**Results for refractive index and volume per atom of crystals that contain strontium**

The refractive index and volume per atom of 19 crystals that contain strontium were calculated with LDA by means of VASP. The values are reported in the table below. Unlike the other quantities, the mean atomic mass follows from the formula and is not a calculated result.

```
crystal            structure  long-wavelength refractive index  volume per atom (Å³)  mean atomic mass (u)
SrCaTe2                 R-3m                              2.60                  32.5                    96
BaSrZrTiO6             F-43m                              2.35                  13.0                    46
Sr2ZrTiO6               P4mm                              2.28                  12.7                    41
SrO                 P6_3/mmc                              1.86                  19.4                    52
SrCaHf2O6               Imm2                              2.11                  12.7                    58
SrSe               rock salt                              2.36                  28.9                    83
SrO                rock salt                              1.97                  16.4                    52
SrTiO3                  P4mm                              2.53                  11.5                    37
SrZrO3      cubic perovskite                              2.15                  13.8                    45
SrZr2PbO6               Pmm2                              2.30                  14.0                    57
SrCaZr2O6               Imm2                              2.16                  13.0                    41
SrTiO3                I4/mcm                              2.53                  11.5                    37
BaSrZrPdO6             F-43m                              2.54                  12.8                    52
Sr2HfTiO6               P4mm                              2.24                  12.5                    50
Sr3P2O8                 R-3m                              1.80                  12.2                    35
SrCaSn2O6               Imm2                              2.07                  12.6                    46
SrLi2GeS4              I-42m                              2.31                  19.7                    38
BaSrTiSnO6              Pmm2                              2.23                  12.7                    49
SrCaS2                  R-3m                              2.28                  23.7                    48
```

The values of the refractive index are scattered without apparent order when they are set against the volume per atom. The values of the refractive index extend from 1.80, obtained for Sr3P2O8, up to 2.60, obtained for SrCaTe2. The comparison of SrO (P6_3/mmc) with SrLi2GeS4 is instructive. With a volume per atom of 19.4 Å³ and 19.7 Å³, respectively, the two are almost alike in this respect, but their refractive indices of 1.86 and 2.31 are clearly distinct.